Calculated with PBE0+D3(BJ) in the unnamed plane-wave code: minimum direct gaps for 9 crystals of three elements. The input structures are PBE relaxed structures. Mean atomic mass is taken from the formula alone.

| crystal | mean atomic mass (u) | minimum direct gap (eV) |
|---|---|---|
| MgZnO2 (R-3m) | 30.4 | 5.243 |
| Mg5SeS4 (R3m) | 32.9 | 4.308 |
| MgZnO2 (Pmn2_1) | 30.4 | 4.047 |
| Al7As6P (R3m) | 47.8 | 3.365 |
| LiInSe2 (I-42d) | 69.9 | 3.101 |
| KInSe2 (I-42d) | 78.0 | 2.881 |
| Cd5SeS4 (R3m) | 76.9 | 2.260 |
| In3AsP2 (P3m1) | 80.2 | 1.350 |
| InCuSe2 (I-42d) | 84.1 | 1.238 |

Minimum direct gap tends to be smaller where mean atomic mass is higher. Compare Mg5SeS4 and MgZnO2 (Pmn2_1). Mg5SeS4 has a higher mean atomic mass (32.9 u vs 30.4 u), but its minimum direct gap is larger: 4.308 eV vs 4.047 eV.

The 3 crystals that contain magnesium have a mean minimum direct gap of 4.533 eV, the rest 2.366 eV. The largest minimum direct gap belongs to MgZnO2 (R-3m) (5.243 eV), the smallest minimum direct gap to InCuSe2 (1.238 eV).